Here we give the minimum direct gaps for 7 crystals that contain phosphorus. These are calculated values, obtained with r2SCAN in GPAW. The crystal structures used here had been relaxed beforehand with PBEsol. Mean atomic masses were not computed in this study but derived from the formulas.

| crystal | mean atomic mass (u) | minimum direct gap (eV) |
|---|---|---|
| AlGa5As4P2 (R3) | 61 | 1.341 |
| Al3As2P (P3m1) | 44 | 2.713 |
| Al2In2AsP3 (Amm2) | 56 | 1.764 |
| Al2AsP (F-43m) | 40 | 1.767 |
| AlGa2P3 (I-4m2) | 43 | 2.107 |
| Ga5InP6 (R3) | 54 | 1.681 |
| AlGa2AsP2 (Cm) | 51 | 2.014 |

Al3As2P has the largest minimum direct gap in the set, at 2.713 eV, while the smallest minimum direct gap belongs to AlGa5As4P2, at 1.341 eV. There is a general trend for the minimum direct gap to fall as the mean atomic mass rises, although it does not hold for every crystal. The trend has exceptions. Al3As2P has a higher mean atomic mass than Al2AsP (44 u against 40 u), yet its minimum direct gap, 2.713 eV, is larger than that of Al2AsP, 1.767 eV.